**Computed density of states near the Fermi level and work function across films with (101) faces**

Below are 14 films with (101) faces with their density of states near the Fermi level and work function, as calculated using GPAW with PBE. Structures used here had been relaxed beforehand with PBEsol.

```
crystal         crystal structure                     film  DOS within 0.2 eV of the Fermi level (states/eV per atom)  work function (eV)
Fe3Ni5Pt2(101)                  –  10 Å, Pt at the surface                                                       0.83                5.23
WSi2(101)                  I4/mmm                   14.8 Å                                                       0.37                5.02
CuO(101)                 P4_2/mmc                   10.1 Å                                                       0.58                4.97
FeNi(101)                  P4/mmm                   12.1 Å                                                       0.79                4.97
CoNiSi4(101)               P4/mmm                   12.3 Å                                                       0.26                4.89
TiGa(101)                  P4/mmm                    9.1 Å                                                       1.04                4.34
CoSn2(101)                      –   8 Å, Sn at the surface                                                       0.68                4.27
BaRu2As2(101)              I4/mmm                    7.8 Å                                                       0.93                4.16
TiH2(101)                  I4/mmm                   12.6 Å                                                       0.50                4.11
RhPb2(101)                 I4/mcm                    4.4 Å                                                       0.82                4.06
ZnIn2(101)                 I4/mcm                    4.2 Å                                                       0.56                4.04
BaRh2As2(101)              I4/mmm                   11.5 Å                                                       0.51                4.02
Ta2Si(101)                 I4/mcm                    9.7 Å                                                       0.83                3.98
YB2C2(101)                 P4/mbm                    8.8 Å                                                       0.21                3.47
```

Sorting by work function does not bring the densities of states near the Fermi level into any recognisable pattern. For WSi2(101) and FeNi(101), work function is almost identical at 5.02 eV and 4.97 eV, whereas density of states near the Fermi level differs clearly, at 0.37 states/eV per atom and 0.79 states/eV per atom.